The work function and mean nearest-neighbour distance of films that contain silver

Calculations with PBEsol in VASP 6.6.1 supplied the work function and mean nearest-neighbour distance for the 9 films that contain silver listed here.

```
crystal          crystal structure                    film  work function (eV)  mean nearest-neighbour distance (Å)
InAgO2(10-10)                 R-3m                   5.7 Å                 5.6                               2.0286
AgMo(010)                   P2_1/m                   6.1 Å                 4.6                               2.5382
InNiAg(100)                   I4mm                   9.4 Å                 4.4                               2.5520
Al3Ag(001)                    C2/m                   4.8 Å                 4.3                               2.6178
Ag3Pd(11-20)                 P-6m2                   8.4 Å                 4.4                               2.7259
Ag3Au(11-20)                  R-3m                   7.2 Å                 4.4                               2.7865
InAg9Sn2(10-10)                  –  8 Å, Sn at the surface                 4.2                               2.8268
BaGaAg2(11-20)                R-3m                   6.9 Å                 3.3                               2.8351
CdAg(11-20)                WC type                  10.5 Å                 4.2                               2.8415
```

Among these crystals, InAgO2(10-10) has the largest work function, at 5.6 eV, and BaGaAg2(11-20) the smallest, at 3.3 eV. As a rule, though not without exceptions, the work function falls as the mean nearest-neighbour distance rises. The tendency does not hold everywhere. For Ag3Au(11-20), the mean nearest-neighbour distance is 2.7865 Å, above the 2.6178 Å of Al3Ag(001), but the work function of Ag3Au(11-20), 4.4 eV, is larger than that of Al3Ag(001), 4.3 eV. For the 3 members of the table that contain indium, the mean work function comes to 4.7 eV. The other crystals reach a mean of 4.2 eV.